**Exercise: comparing effective hole mass, band gap and effective electron mass across crystals that contain aluminium**

The values in the table are not measured but calculated: effective hole mass, band gap and effective electron mass for 12 crystals that contain aluminium, obtained with PBE in SIESTA. Before these calculations, the structures were relaxed with a different method, PBEsol. The mean atomic mass is not a result of the calculations. It follows directly from the chemical formula.

```
crystal       structure  hole mass (mₑ)  band gap (eV)  electron mass (mₑ)  mean atomic mass (u)
YAl4BN6            P3m1             0.7            2.1               1.523                  24.3
HfAl2PbO6         I-42m             0.8            2.4               0.985                  53.6
LaAl2BO6            R32             1.6            2.9               0.453                  30.0
YAl5N6             P2/m             0.5            1.9               0.419                  25.7
Sc2AlGaN4            Cm             0.4            1.0               0.398                  30.3
MgAl4CdO8         F-43m             1.1            3.7               0.344                  26.6
MgAl3GaCdO8         R3m             1.2            3.2               0.313                  29.7
Y2Sc6AlGaN10         P1             0.5            0.3               0.266                  34.2
Y2ScAlGa4N8        P3m1             1.1            1.9               0.239                  40.0
Al5In3N8             Cm             0.6            1.8               0.229                  37.0
AlGa4As4P            Cm             0.2            1.2               0.071                  63.7
Al2InSb2As         Imm2             0.1            0.9               0.068                  81.2
```

Crystals with a larger band gap mostly have a larger effective hole mass as well. A case that runs against it is AlGa4As4P, whose band gap of 1.2 eV exceeds the 0.3 eV of Y2Sc6AlGaN10, while its effective hole mass of 0.2 mₑ is smaller than the value for Y2Sc6AlGaN10, 0.5 mₑ. Looking down the band gap column, the largest value belongs to MgAl4CdO8 (3.7 eV) and the smallest to Y2Sc6AlGaN10 (0.3 eV).